# Computed defect formation energy and density of states near the Fermi level for selected point defects in crystals that contain magnesium

For this exercise, the defect formation energy and density of states near the Fermi level of 10 point defects in crystals that contain magnesium were calculated with r2SCAN, using VASP 6.6.1, and collected in the table below.

<table>
<tr><th>crystal</th><th>crystal structure</th><th>defect</th><th>defect formation energy (eV)</th><th>DOS within 0.4 eV of the Fermi level (states/eV per atom)</th></tr>
<tr><td>Mg4PbAs2P2</td><td>P4/mmm</td><td>Pb interstitial, cell of 37 atoms</td><td>2.4</td><td>0.40</td></tr>
<tr><td>Mg3CdCu8</td><td>P-4m2</td><td>Cu vacancy (site 1 of 2), cell of 23 atoms</td><td>1.1</td><td>0.35</td></tr>
<tr><td>MgZn2As2P4</td><td>P-42m</td><td>As-on-Mg antisite, cell of 36 atoms</td><td>1.9</td><td>0.27</td></tr>
<tr><td>La2MgZn3Al4</td><td>P-4m2</td><td>Zn vacancy (4-fold site), cell of 29 atoms</td><td>2.3</td><td>0.39</td></tr>
<tr><td>MgSc</td><td>CsCl type</td><td>Mg-on-Sc antisite, cell of 32 atoms</td><td>0.1</td><td>0.96</td></tr>
<tr><td>YMgAg</td><td>P-62m</td><td>Mg vacancy, cell of 26 atoms</td><td>1.5</td><td>0.81</td></tr>
<tr><td>Mg7Zn</td><td>P-6m2</td><td>Zn vacancy, cell of 71 atoms</td><td>0.9</td><td>0.33</td></tr>
<tr><td>MgCu4Sn</td><td>F-43m</td><td>H interstitial, cell of 25 atoms</td><td>0.5</td><td>0.14</td></tr>
<tr><td>Mg3Sn</td><td>P6_3/mmc</td><td>Mg interstitial, cell of 25 atoms</td><td>1.9</td><td>0.34</td></tr>
<tr><td>Mg4Ag3Au</td><td>Im-3m</td><td>Mg-on-Ag antisite, cell of 64 atoms</td><td>0.4</td><td>0.27</td></tr>
</table>

Sorting the crystals by density of states near the Fermi level left their defect formation energy values in no recognisable order. Reading down the column, we found the highest density of states near the Fermi level for the Mg-on-Sc antisite in MgSc (0.96 states/eV per atom) and the lowest density of states near the Fermi level for the H interstitial in MgCu4Sn (0.14 states/eV per atom).